For 11 crystals of three elements, the densities of states near the Fermi level were calculated with rev-vdW-DF2, using VASP 6.6.1. The values are given in the table below. Prior to these calculations, all structures were relaxed with PBEsol. It should be noted that the mean atomic mass is taken from the formula rather than from the calculations.

| crystal | mean atomic mass (u) | DOS within 0.2 eV of the Fermi level (states/eV per atom) |
|---|---|---|
| Ti4CN3 (C2/m) | 30.7 | 0.37 |
| Si5Ge2C3 (Cm) | 32.2 | 0.18 |
| VCoB2 (I-4m2) | 32.9 | 0.49 |
| Ti3Al4Ni2 (C222) | 41.0 | 0.88 |
| Zr3CN2 (P-3m1) | 52.3 | 0.31 |
| ScHfCo4 (F-43m) | 76.5 | 1.09 |
| BaFe2As2 (I4/mmm) | 79.8 | 0.63 |
| BaPt3O6 (Cmmm) | 81.9 | 0.30 |
| Cu3AgPt2 (Amm2) | 114.8 | 0.36 |
| HfTaSi (Ima2) | 129.2 | 0.53 |
| ScHfIr4 (F-43m) | 165.4 | 0.70 |

In this set of crystals, the density of states near the Fermi level shows no clear dependence on the mean atomic mass. Of the crystals listed, ScHfCo4 has the highest density of states near the Fermi level, at 1.09 states/eV per atom, and Si5Ge2C3 the lowest, at 0.18 states/eV per atom. The mean density of states near the Fermi level is 0.29 states/eV per atom among the 3 crystals that contain carbon and 0.62 states/eV per atom among those that do not.